Calculations with HSE06 in VASP gave the ionisation energy and electron affinity shown below for 16 films with (010) faces. Structures: relaxed in advance with PBE, not with the method used for these values.

| crystal | crystal structure | film | ionisation energy (eV) | electron affinity (eV) |
|---|---|---|---|---|
| MgSiN2(010) | Pna2_1 | 13.0 Å | 6.4 | 2.1 |
| AlGa2SbAs2(010) | Cm | 4.2 Å | 5.6 | 3.4 |
| TaVO5(010) | P2_1/m | 9.4 Å | 7.5 | 4.9 |
| Ge3TeSeS(010) | Cm | 8.0 Å | 5.3 | 3.9 |
| AlGa2Sb2As(010) | Imm2 | 6.4 Å | 5.1 | 4.5 |
| P2Te3(010) | Pnma | 5.8 Å | 5.1 | 4.5 |
| ZrSiN2O(010) | Cc | 8.6 Å | 6.7 | 3.1 |
| TiSnO4(010) | Cmmm | 10.1 Å | 8.2 | 5.2 |
| Al2Ga2InAs5(010) | Cm | 4.1 Å | 5.8 | 3.4 |
| Mg2ZnCdO4(010) | Cm | 8.4 Å | 6.7 | 3.6 |
| SnS(010) | Pnma | 8.1 Å | 5.5 | 3.8 |
| Ga3SbP2(010) | Imm2 | 12.2 Å | 4.9 | 3.8 |
| MgMnS2(010) | Cm | 7.3 Å | 6.2 | 3.7 |
| SnPbTeS(010) | Cm | 8.8 Å | 4.9 | 3.4 |
| Sc2Se3(010) | Pnma | 7.6 Å | 6.7 | 4.2 |
| GaIn2Sb2As(010) | Imm2 | 20.2 Å | 4.9 | 4.5 |

The electron affinity ranges from 2.1 eV for MgSiN2(010) to 5.2 eV for TiSnO4(010). For these crystals, the electron affinity is not a useful indicator of the ionisation energy. Averaged over the 3 crystals that contain magnesium, the electron affinity is 3.1 eV. Over the remaining crystals it is 4.0 eV.